**Calculated maximum gap near the Fermi level and maximum atomic spin moment, point defects in crystals that contain cadmium**

For 10 point defects in crystals that contain cadmium, the maximum gap near the Fermi level and maximum atomic spin moment were calculated with HSE03 in VASP and collected in the table below. All crystal structures came from an earlier relaxation with PBEsol.

| crystal | crystal structure | defect | max. gap near the Fermi level (eV) | max. spin moment of an atom (μB) |
|---|---|---|---|---|
| Mg4ZnCdO6 | P-3m1 | Li-doped, cell of 48 atoms | 3.36 | 0.1 |
| CdTe | wurtzite | Cd vacancy, cell of 35 atoms | 1.28 | 0.2 |
| Li4CdP2 | R-3m | P-on-Cd antisite, cell of 28 atoms | 0.44 | 0.2 |
| Cd3SeS2 | Cm | Cd vacancy (site 5 of 6), cell of 35 atoms | 1.62 | 0.2 |
| MgIn4CdO8 | F-43m | Mg-on-In antisite, cell of 28 atoms | 2.31 | 0.3 |
| MgCdCl4 | – | Cl vacancy (next to 1 Cd and 2 Mg), sheet, cell of 23 atoms | 3.20 | 0.3 |
| Mg3ZnCd2Se6 | Cm | 5.56% P | 1.63 | 0.3 |
| CdSnO3 | R32 | 16.7% N | 0.73 | 0.5 |
| ZnCdW2O8 | P2 | 12.5% F | 2.87 | 0.8 |
| Cd5SeS4 | Cm | Mn-doped, cell of 30 atoms | 1.63 | 4.4 |

The table showed no evident trend linking the maximum gap near the Fermi level to the maximum atomic spin moment. The maximum atomic spin moment was largest for Mn-doped Cd5SeS4 and smallest for Li-doped Mg4ZnCdO6, with values of 4.4 μB and 0.1 μB. The Cd vacancy in Cd3SeS2 and Mn-doped Cd5SeS4 showed that a similar maximum gap near the Fermi level (1.62 eV against 1.63 eV) need not mean a similar maximum atomic spin moment: they had 0.2 μB and 4.4 μB. The mean maximum atomic spin moment was 1.6 μB for the 3 crystals that contain selenium and 0.3 μB for the rest.